# Table of minimum direct gap, surface energy and ionisation energy for films with (110) faces

This entry collects minimum direct gap, surface energy and ionisation energy of 7 films with (110) faces, each obtained with LDA in GPAW.

| crystal | crystal structure | film | minimum direct gap (eV) | surface energy (J/m²) | ionisation energy (eV) |
|---|---|---|---|---|---|
| AlSb(110) | zinc blende | 19.5 Å | 1.17 | 0.71 | 5.0 |
| RbBr(110) | CsCl type | 16.8 Å | 3.71 | 0.24 | 5.4 |
| Pb2SeS(110) | P4/mmm | 6.0 Å | 1.27 | 0.25 | 4.5 |
| CaF2(110) | fluorite | 9.4 Å | 5.86 | 0.81 | 7.0 |
| SiO2(110) | P4_12_12 | 10.5 Å | 2.75 | 3.05 | 6.7 |
| MgO(110) | zinc blende | 8.0 Å | 3.12 | 1.57 | 5.8 |
| GaSb(110) | zinc blende | 8.6 Å | 1.05 | 0.66 | 4.6 |

A larger minimum direct gap generally goes with a higher ionisation energy across these crystals. The tendency does not hold for RbBr(110) and SiO2(110). With a larger minimum direct gap (3.71 eV against 2.75 eV), RbBr(110) still has a lower ionisation energy (5.4 eV against 6.7 eV).